Elemental crystals: calculated density and mean nearest-neighbour distance

Calculated density and mean nearest-neighbour distance of 11 elemental crystals are collected in the table. All values were obtained with PET-OMAD-S in UPET.

| crystal | density (g/cm³) | mean nearest-neighbour distance (Å) |
|---|---|---|
| Na (C2/m) | 1.05 | 3.71 |
| Mg (I4/mmm) | 1.80 | 3.08 |
| Ba (fcc) | 3.89 | 4.36 |
| In (Cmce) | 6.78 | 2.84 |
| Sn (fcc) | 7.49 | 3.34 |
| Sn (P-62m) | 7.50 | 3.17 |
| Mo (hcp) | 10.21 | 2.73 |
| Ru (bcc) | 12.23 | 2.61 |
| Ta (fcc) | 16.54 | 2.95 |
| Au (fcc) | 19.31 | 2.88 |
| Pt (Cmcm) | 21.45 | 2.71 |

Crystals with a larger mean nearest-neighbour distance tend to have a lower density. Sn (fcc) departs from this trend. Its mean nearest-neighbour distance is larger than that of Mg (3.34 Å against 3.08 Å), yet its density is higher (7.49 g/cm³ against 1.80 g/cm³).

Ba has the largest mean nearest-neighbour distance in the table, and Ru has the smallest mean nearest-neighbour distance. Mo and Pt have nearly the same mean nearest-neighbour distance (2.73 Å and 2.71 Å) but clearly different values of the density (10.21 g/cm³ and 21.45 g/cm³).